Each row of the table is one of 13 point defects in crystals that contain aluminium. The columns hold outward shift of the neighbours and maximum shift of a host atom, and these were computed in GPAW with LDA.

| crystal | crystal structure | defect | mean outward shift of neighbours (Å) | max. shift of a host atom (Å) |
|---|---|---|---|---|
| NbAlRu2 | Heusler | Ru-on-Al antisite, cell of 32 atoms | 0.04 | 0.0 |
| Al2CoCu | P4/mmm | Cu-on-Al antisite, cell of 32 atoms | -0.01 | 0.1 |
| AlP | zinc blende | Al vacancy, cell of 31 atoms | -0.11 | 0.1 |
| AlGa4As5 | Cm | Ga vacancy (site 1 of 4), cell of 29 atoms | -0.29 | 0.3 |
| Al2SeS | P-6m2 | Al-on-Se antisite, cell of 32 atoms | 0.33 | 0.4 |
| Al2InAs3 | P3m1 | In vacancy, cell of 23 atoms | -0.38 | 0.4 |
| Al6As5P | Cm | As vacancy (site 1 of 5), cell of 23 atoms | -0.16 | 0.4 |
| GaAlAs2 | Cm | As vacancy (site 2 of 4), cell of 31 atoms | -0.16 | 0.6 |
| AlBAs2 | R3m | As vacancy (next to 1 Al and 3 B), cell of 27 atoms | 0.13 | 0.6 |
| Al2GaAs3 | P3m1 | As vacancy (next to 3 Al and 1 Ga), cell of 23 atoms | -0.22 | 0.6 |
| Al2PN | R3m | Al vacancy (4-fold site), cell of 27 atoms | 0.18 | 0.7 |
| LiAlSe2 | R-3m | Se vacancy, cell of 27 atoms | -0.07 | 0.9 |
| AlGa3Sb4 | R3m | Sb vacancy (site 3 of 4), cell of 31 atoms | -0.31 | 0.9 |

The Al-on-Se antisite in Al2SeS has the largest outward shift of the neighbours in the table, 0.33 Å. At the other end, the In vacancy in Al2InAs3 has the smallest outward shift of the neighbours, -0.38 Å. Put the maximum shift of a host atom column next to the outward shift of the neighbours column and no pattern appears. In this set there is no clear link between them. For the outward shift of the neighbours, a mean of -0.24 Å holds for the 4 crystals that contain gallium, and a mean of -0.01 Å for the others.